This table contains 9 crystals of two elements. For each, the density of states near the Fermi level and volume per atom were calculated with PBEsol in GPAW 26.7.0.

```
crystal             DOS within 0.2 eV of the Fermi level (states/eV per atom)  volume per atom (Å³)
PtRh3 (Imm2)                                                              1.8                  14.1
FeSi (rock salt)                                                          1.4                  12.7
CoMo2 (fluorite)                                                          1.3                  15.2
CuPt3 (I4/mmm)                                                            1.2                  14.3
FeMo2 (CdI2 type)                                                         0.7                  14.1
FeSb2 (Pnnm)                                                              0.5                  19.3
Hg3As2 (Pn-3m)                                                            0.4                  26.6
Zn3Au (Cu3Au type)                                                        0.2                  14.6
Ge3Sn5 (Cm)                                                               0.1                  30.0
```

The volume per atom is largest for Ge3Sn5, at 30.0 Å³, and smallest for FeSi, at 12.7 Å³. In most cases, a higher density of states near the Fermi level goes with a smaller volume per atom. The tendency does not hold for CoMo2 compared with FeMo2. Although the density of states near the Fermi level of CoMo2 is higher, at 1.3 states/eV per atom against 0.7 states/eV per atom, its volume per atom of 15.2 Å³ is larger than the 14.1 Å³ of FeMo2.